**Band gap and effective hole mass of crystals that contain germanium**

For 18 crystals that contain germanium, the band gap and effective hole mass were calculated with LDA in CP2K, and the results are collected below. The calculations use crystal structures that had already been relaxed with another method, PBEsol. The mean atomic mass in the table is not a result of the calculations but follows directly from the formula. Band gaps calculated with LDA are usually smaller than measured ones.

```
crystal            band gap (eV)  mean atomic mass (u)  hole mass (mₑ)
Ge2SnTe2Se (P3m1)            0.4                 99.69             0.1
CsGeBr3 (R3m)                0.6                 89.05             0.1
Ge3TeSeS (Cm)                0.3                 76.09             0.1
Ge2Se3S (P1)                 1.4                 69.04             2.6
SiGe (Cm)                    0.5                 50.36             0.1
Cd4SiGeO8 (P3m1)             0.9                 48.45             1.4
GeSn3O8 (C2/m)               0.7                 46.40             1.6
Ge2SnN4 (Imma)               0.9                 45.71             0.7
Zn3In2GeO8 (Cm)              0.7                 44.74             2.9
MgGe2SnN4 (Cm)               0.7                 43.04             0.8
MgCdGeSnO6 (R3)              1.9                 42.40             2.2
Ge2OF2 (P4_2/nmc)            2.7                 39.85             0.9
Si4Ge (R3m)                  0.5                 36.99             0.2
Zn4SiGeO8 (P3m1)             1.8                 35.02             1.3
Si9Ge (Cm)                   0.5                 32.54             0.2
Si11Ge (P3m1)                0.4                 31.80             0.2
Si2GeN4 (Pm)                 3.9                 26.40             1.1
Mg2SiGeN4 (Pc)               3.5                 25.67             1.5
```

On the whole, the effective hole mass is larger where the band gap is larger, although the rule is not strict. Ge2OF2 and Zn3In2GeO8 provide a counterexample. The band gap of Ge2OF2 is larger (2.7 eV against 0.7 eV), but the effective hole mass of Ge2OF2 is smaller (0.9 mₑ against 2.9 mₑ).

The comparison of Si2GeN4 and Ge2Se3S gives one more exception, because Si2GeN4 has the larger band gap (3.9 eV against 1.4 eV) and still an effective hole mass that is smaller, namely 1.1 mₑ for Si2GeN4 compared with 2.6 mₑ for Ge2Se3S. A mean effective hole mass of 1.7 mₑ belongs to the 6 crystals that contain oxygen, and one of 0.6 mₑ to all the others.